The table lists formation energy and density for 12 crystals that contain rhenium, calculated with PBE+D3(BJ) in GPAW 26.7.0. Mean atomic masses are fixed by the formulas and need no calculation.

| crystal | structure | mean atomic mass (u) | formation energy (eV/atom) | density (g/cm³) |
|---|---|---|---|---|
| HfReMo2S8 | P3m1 | 67.8 | -0.9300 | 6.178 |
| TaReS4 | P-6m2 | 82.6 | -0.8147 | 7.678 |
| HfReSe2S2 | P3m1 | 97.8 | -0.7637 | 7.877 |
| VReTeS3 | Pmn2_1 | 76.8 | -0.7344 | 7.006 |
| ReWS4 | Cm | 83.0 | -0.6862 | 8.048 |
| ReW3Se4S4 | P-6m2 | 98.5 | -0.6117 | 8.791 |
| ReW3Se6S2 | P3m1 | 106.3 | -0.5387 | 9.304 |
| Re3SnSe4S4 | Pmm2 | 93.5 | -0.2685 | 7.859 |
| Re4Te3S5 | Pm | 107.3 | -0.2551 | 9.057 |
| ReW3Te6Se2 | Pm | 138.4 | -0.1407 | 9.696 |
| ReW2MoTe8 | Pm | 139.2 | -0.1071 | 9.509 |
| ReMoP2Br2 | P-6m2 | 84.0 | -0.0918 | 7.789 |

The formation energy is mostly higher where the mean atomic mass is higher. Compare ReW3Se6S2 with ReMoP2Br2. With 106.3 u, ReW3Se6S2 has the higher mean atomic mass (against 84.0 u), yet its formation energy of -0.5387 eV/atom is lower than the -0.0918 eV/atom of ReMoP2Br2. With almost equal mean atomic masses, 83.0 u and 84.0 u, ReWS4 and ReMoP2Br2 still differ clearly in formation energy: -0.6862 eV/atom against -0.0918 eV/atom.